The work function and density of states near the Fermi level of films with (11-20) faces from calculation

Collected below are the work function and density of states near the Fermi level of 9 films with (11-20) faces, obtained from PBE calculations carried out with CP2K. Geometries were taken from an earlier relaxation with PBEsol.

| crystal | crystal structure | film | work function (eV) | DOS within 0.2 eV of the Fermi level (states/eV per atom) |
|---|---|---|---|---|
| Zr2SeC(11-20) | R-3m | 6.9 Å | 3.493 | 0.519 |
| TiB2(11-20) | P6/mmm | 6.0 Å | 4.661 | 0.453 |
| TiWC2(11-20) | R-3m | 7.6 Å | 4.135 | 0.506 |
| PtTeSe(11-20) | P3m1 | 7.9 Å | 4.980 | 0.670 |
| Nb2CN(11-20) | P3m1 | 9.8 Å | 3.869 | 0.559 |
| V2SiC(11-20) | R-3m | 4.3 Å | 3.986 | 0.561 |
| NbVC2(11-20) | P-6m2 | 8.8 Å | 3.621 | 0.631 |
| SiGeC(11-20) | P3m1 | 8.3 Å | 4.331 | 0.261 |
| CaGe2(11-20) | P6_3mc | 4.0 Å | 3.280 | 0.323 |

No clear relation between work function and density of states near the Fermi level emerges from this table. The highest density of states near the Fermi level in the table, 0.670 states/eV per atom, belongs to PtTeSe(11-20), whereas SiGeC(11-20) has the lowest, 0.261 states/eV per atom.